Crystals that contain iron, with calculated degree of spin polarisation near the Fermi level, density and mean nearest-neighbour distance

This table holds calculated degree of spin polarisation near the Fermi level, density and mean nearest-neighbour distance for 12 crystals that contain iron. The method was PBEsol, and the program GPAW 26.7.0. Not all of these crystals are known to be obtainable. Such calculations cannot decide this, and some exist only in calculation.

| crystal | structure | degree of spin polarisation (%) | density (g/cm³) | mean nearest-neighbour distance (Å) |
|---|---|---|---|---|
| FePb2 | rutile | 47 | 11.0 | 2.5728 |
| FePdPt2 | P4/mmm | 42 | 16.1 | 2.7220 |
| Ca2FePbO6 | I4/m | 60 | 6.1 | 2.0181 |
| FeRu | Fd-3m | 10 | 10.7 | 2.5829 |
| MnFe3 | Cmmm | 42 | 8.5 | 2.4120 |
| SrZrFe2O6 | Imm2 | 75 | 5.9 | 1.9877 |
| FeGe | zinc blende | 71 | 5.6 | 2.3097 |
| FeNi | P4/nmm | 17 | 8.8 | 2.4526 |
| Fe3Si | P6_3/mmc | 0 | 7.6 | 2.4633 |
| FeRuBi2O6 | R-3m | 94 | 8.8 | 2.0573 |
| FeCuCl4 | Cmmm | 7 | 3.6 | 2.3553 |
| Fe3Ni | P4/mmm | 53 | 8.4 | 2.4412 |

The degree of spin polarisation near the Fermi level ranges from 0 % for Fe3Si to 94 % for FeRuBi2O6. In general, the degree of spin polarisation near the Fermi level is lower where the mean nearest-neighbour distance is larger. An exception is found in FePb2 and FeCuCl4: the mean nearest-neighbour distance of FePb2 is larger (2.5728 Å against 2.3553 Å), but its degree of spin polarisation near the Fermi level of 47 % is higher than the 7 % of FeCuCl4. Averaged over the 3 crystals that contain oxygen, the degree of spin polarisation near the Fermi level is 76 %, against 32 % for the remaining crystals. A nearly equal mean nearest-neighbour distance (2.4633 Å for Fe3Si, 2.4412 Å for Fe3Ni) does not bring an equal degree of spin polarisation near the Fermi level here: the values are 0 % and 53 %.